Results for crystals of space group C2 that contain oxygen: band gap and formation energy

Below are band gap and formation energy for 14 crystals of space group C2 that contain oxygen, as obtained from calculations with PBEsol in Quantum ESPRESSO. Mean atomic mass is given for reference and is fixed by the formula of each crystal.

```
crystal	mean atomic mass (u)	band gap (eV)	formation energy (eV/atom)
NaCuH2O2	20.1	0.000	-0.876
MgZn3Hg2O6	59.8	0.000	-1.223
GaInCu2W4O16	54.3	0.746	-1.863
Ti2CO6	22.6	3.243	-2.384
Ti2GeO6	29.4	3.848	-2.581
Li2Ta2SiGeO10	39.8	3.838	-2.598
Na3LiAl4O8	19.5	3.822	-2.621
Zr2SiGeO8	34.3	4.795	-2.746
HfTiSi6O16	27.1	4.514	-2.934
ZrSi3O8	25.3	5.263	-2.938
HfSi3O8	32.6	5.129	-2.963
ZrSi2O6	27.0	5.208	-2.975
La2TaNbO8	56.6	3.704	-3.269
ScHf2AlO7	49.2	4.011	-3.391
```

The 6 crystals that contain silicon have a mean band gap of 4.791 eV. For the others the mean is 2.422 eV. The data show a tendency for band gap to decrease as formation energy increases: entries with a higher formation energy mostly have a smaller band gap. Compared with La2TaNbO8, Zr2SiGeO8 has a higher formation energy (−2.746 eV/atom against −3.269 eV/atom) but a larger band gap (4.795 eV against 3.704 eV), contrary to the tendency.